**Overview of minimum direct gaps in crystals that contain aluminium**

This table collects 11 crystals that contain aluminium. Their minimum direct gaps were calculated with VASP at the rSCAN level. The structures used here were relaxed beforehand with PBE. The mean atomic mass is not a calculated result. It follows directly from the formula.

| crystal | structure | minimum direct gap (eV) | mean atomic mass (u) |
|---|---|---|---|
| Al3Ga2Sb4As | Imm2 | 0.810 | 78 |
| Al2Ga3InN6 | P3m1 | 1.249 | 38 |
| NaAlH4 | I-4m2 | 2.766 | 9 |
| LaAlO3 | P3m1 | 3.099 | 43 |
| TaAlO4 | I4_1md | 3.112 | 45 |
| BaZrAl2O6 | R32 | 3.508 | 38 |
| MgAl4CdO8 | F-43m | 4.097 | 27 |
| AlBN2 | R3m | 4.562 | 16 |
| AlGaO3 | R32 | 4.583 | 29 |
| CsAlH4 | I-4m2 | 4.981 | 27 |
| LuAlO3 | R3c | 5.934 | 50 |

We see no clear connection between minimum direct gap and mean atomic mass across these crystals. Among the crystals in the table, LuAlO3 has the largest minimum direct gap at 5.934 eV, and Al3Ga2Sb4As has the smallest at 0.810 eV. Of the crystals in the table, 3 contain gallium. Their mean minimum direct gap is 2.214 eV, while the rest average 4.007 eV. Whether every crystal here can be made is beyond what these calculations show. Some exist only as computed structures.